Results for crystals that contain oxygen: effective hole mass and Debye temperature

For 8 crystals that contain oxygen, the table gives the effective hole mass and Debye temperature as calculated with PBE in CP2K 2026.2.

```
crystal,structure,hole mass (mₑ),elastic Debye temperature (K)
LuTaO4,Cmmm,3.3,443.2
ScGa2InO6,P-3m1,2.2,542.5
ZrGeO4,Cmmm,1.8,630.4
LaAlO3,R-3c,1.7,628.0
LaScO3,P-6m2,1.5,354.4
Ba2HfPbO6,Fm-3m,1.3,419.2
PbBiSbO6,P312,0.7,292.4
AlAuO2,R-3m,0.5,412.8
```

Crystals with a larger effective hole mass tend to have a higher Debye temperature as well, though not without exception. The tendency does not hold for LuTaO4 and ZrGeO4. Although LuTaO4 has a larger effective hole mass (3.3 mₑ, compared with 1.8 mₑ), its Debye temperature is lower: 443.2 K against 630.4 K. The highest Debye temperature in the table belongs to ZrGeO4, the lowest Debye temperature to PbBiSbO6.